This section reports the Young's modulus and bulk modulus of 14 crystals of two elements. The values were computed at the PET-OMat-S level using UPET. The mean atomic mass is determined by the formula and does not depend on the calculations.

| crystal | structure | Young's modulus (GPa) | bulk modulus (GPa) | mean atomic mass (u) |
|---|---|---|---|---|
| MnS2 | Fd-3m | 68.98 | 47 | 39.69 |
| MgH2 | rutile | 82.23 | 50 | 8.77 |
| SiGe | P2_1 | 112.54 | 59 | 50.36 |
| Ge9C | Imm2 | 116.44 | 65 | 66.57 |
| AuSn | NiAs type | 52.61 | 67 | 157.84 |
| Si5Ge7 | P3m1 | 123.32 | 69 | 54.07 |
| Al6Co | Immm | 93.16 | 95 | 31.55 |
| ScCo2 | cubic Laves | 128.80 | 118 | 54.27 |
| Co5Os | R32 | 282.16 | 162 | 80.82 |
| Fe2Ru | Fmmm | 186.93 | 169 | 70.92 |
| MnMo | CsCl type | 142.22 | 198 | 75.44 |
| Co2Mo | cubic Laves | 310.22 | 199 | 71.27 |
| VMo3 | Fm-3m | 245.08 | 237 | 84.70 |
| Mo3B | Cmcm | 282.32 | 264 | 74.67 |

The Young's modulus and the bulk modulus tend to increase together. The tendency does not hold for MgH2 and AuSn. Of the two, MgH2 has the higher Young's modulus, at 82.23 GPa compared with 52.61 GPa. Its bulk modulus, however, is lower: 50 GPa compared with 67 GPa. A mean Young's modulus of 244.96 GPa is found for the 4 crystals that contain molybdenum. The rest of the table gives a mean of 124.72 GPa.